We consider 10 crystals that contain silicon. Their shear modulus, formation energy and transverse speed of sound were calculated with UPET at the PET-OMAD-S level and are listed below.

```
crystal             shear modulus (GPa)  formation energy (eV/atom)  transverse speed of sound (km/s)
HfTi2NbSi8 (Pm)                   92.88                       -0.63                             4.066
AlRu3Si2 (P-3m1)                 110.76                       -0.76                             3.592
Si3As4 (P-43m)                    41.25                       -0.02                             3.093
TiPdSi2 (Pmc2_1)                  45.91                       -0.56                             2.758
Sr3Ga3SiGe2H3 (R3)                34.63                       -0.51                             2.663
Si4Ge6SnPb (Pm)                   33.24                        0.10                             2.559
ZrNbPd2Si4 (Pm)                   43.67                       -0.55                             2.518
Si2Ge2PbC (Cm)                    24.63                        0.31                             2.023
InAg6Si (P4/mmm)                  21.06                        0.04                             1.474
PtSi (CsCl type)                  15.83                       -0.30                             1.102
```

The highest transverse speed of sound is found for HfTi2NbSi8 and the lowest for PtSi. A tendency can be seen in the table: a higher transverse speed of sound mostly comes with a higher shear modulus. An exception is Sr3Ga3SiGe2H3. Its transverse speed of sound of 2.663 km/s exceeds the 2.518 km/s of ZrNbPd2Si4, but its shear modulus, 34.63 GPa, is lower than that of ZrNbPd2Si4, 43.67 GPa.